### Calculated work function, density of states near the Fermi level and mean nearest-neighbour distance for films with (010) faces that contain molybdenum

The table lists 15 films with (010) faces that contain molybdenum. For each, it gives the work function, density of states near the Fermi level and mean nearest-neighbour distance. All values were calculated with PBE in the unnamed code.

| crystal | crystal structure | film | work function (eV) | DOS within 0.2 eV of the Fermi level (states/eV per atom) | mean nearest-neighbour distance (Å) |
|---|---|---|---|---|---|
| IrMoO5(010) | Amm2 | 7.9 Å | 5.2 | 0.3 | 1.8738 |
| CoMo2S4(010) | C2/m | 8.0 Å | 4.9 | 0.6 | 2.2822 |
| W2MoSi4Ge2(010) | Imm2 | 14.7 Å | 4.8 | 0.5 | 2.5975 |
| W5Mo(010) | Cmmm | 9.0 Å | 4.8 | 0.7 | 2.6902 |
| W3Mo(010) | Cmmm | 9.0 Å | 4.7 | 0.8 | 2.6851 |
| Ta2Mo3(010) | Fmmm | 6.9 Å | 4.7 | 1.0 | 2.7200 |
| TaWMo2(010) | Cmm2 | 6.8 Å | 4.7 | 1.0 | 2.7190 |
| WMo(010) | Cmmm | 13.5 Å | 4.6 | 0.7 | 2.6928 |
| W2MoSi6(010) | Fmmm | 11.8 Å | 4.5 | 0.5 | 2.5661 |
| NbMo(010) | Cmmm | 9.1 Å | 4.5 | 1.0 | 2.7209 |
| Ti3Al2Mo5(010) | – | 12 Å, Al at the surface | 4.5 | 1.0 | 2.6544 |
| TiAl6Mo(010) | C2/m | 7.6 Å | 4.4 | 0.7 | 2.6635 |
| WMoSi2Ge2(010) | Amm2 | 9.3 Å | 4.3 | 0.5 | 2.5566 |
| HfTiMo2C4(010) | C2/m | 7.8 Å | 3.9 | 0.6 | 2.0811 |
| AlWMo2N4(010) | Cm | 4.6 Å | 3.6 | 0.3 | 1.9058 |

Among these crystals, IrMoO5(010) has the largest work function. AlWMo2N4(010) has the smallest one. There is no clear trend between the mean nearest-neighbour distance and the work function. High and low values are mixed. IrMoO5(010) and AlWMo2N4(010) are close in mean nearest-neighbour distance, with 1.8738 Å and 1.9058 Å. They differ clearly in work function. The values are 5.2 eV and 3.6 eV. Averages help here. The 3 crystals that contain aluminium reach a mean work function of 4.2 eV. The rest give a mean of 4.6 eV.